Calculated estimated Vickers hardness, Poisson's ratio and longitudinal speed of sound of crystals that contain arsenic

The table lists the estimated Vickers hardness, Poisson's ratio and longitudinal speed of sound of 8 crystals that contain arsenic, calculated with CHGNet 0.3.0 in the chgnet package.

<table>
<tr><th>crystal</th><th>structure</th><th>estimated Vickers hardness (GPa)</th><th>Poisson's ratio</th><th>longitudinal speed of sound (km/s)</th></tr>
<tr><td>AlAs</td><td>zinc blende</td><td>0.9</td><td>0.45</td><td>4.23</td></tr>
<tr><td>Ga4Sb3As</td><td>P-43m</td><td>1.0</td><td>0.41</td><td>2.88</td></tr>
<tr><td>Al2BAs3</td><td>P3m1</td><td>1.8</td><td>0.41</td><td>4.44</td></tr>
<tr><td>Ga2BAs3</td><td>P3m1</td><td>2.4</td><td>0.41</td><td>4.38</td></tr>
<tr><td>Ga4As3N</td><td>P-43m</td><td>1.5</td><td>0.39</td><td>3.24</td></tr>
<tr><td>Ga3InAs4</td><td>P-43m</td><td>0.4</td><td>0.47</td><td>3.23</td></tr>
<tr><td>GaInAs2</td><td>P3m1</td><td>0.4</td><td>0.47</td><td>2.97</td></tr>
<tr><td>GaAs</td><td>wurtzite</td><td>0.8</td><td>0.40</td><td>2.56</td></tr>
</table>

On the whole, the longitudinal speed of sound increases with the estimated Vickers hardness, though the trend admits exceptions. Take Ga4Sb3As and Ga3InAs4. The estimated Vickers hardness of Ga4Sb3As is higher, 1.0 GPa against 0.4 GPa, but its longitudinal speed of sound, 2.88 km/s, is lower than that of Ga3InAs4, 3.23 km/s. The longitudinal speed of sound is highest for Al2BAs3, with 4.44 km/s, and lowest for GaAs, with 2.56 km/s.